Crystals of space group Cmmm: densities of states near the Fermi level

We look at 7 crystals of space group Cmmm. The table gives their densities of states near the Fermi level. The values were calculated in Quantum ESPRESSO with rSCAN. The atomic positions and cells had already been relaxed with PBE. The mean atomic mass was worked out from the formula. It is not a result of the calculations.

```
crystal  mean atomic mass (u)  DOS within 0.2 eV of the Fermi level (states/eV per atom)
TaSi                      105                                                       0.41
WMo                       140                                                       0.49
VSi                        40                                                       0.65
HfSi                      103                                                       0.44
TiSi                       38                                                       0.52
ZrSi                       60                                                       0.41
TiTa                      114                                                       1.68
```

The mean atomic mass and the density of states near the Fermi level show no clear relation in this table. Going down the group in TiSi 0.52 states/eV per atom, ZrSi 0.41 states/eV per atom, HfSi 0.44 states/eV per atom, the density of states near the Fermi level does not follow a single trend.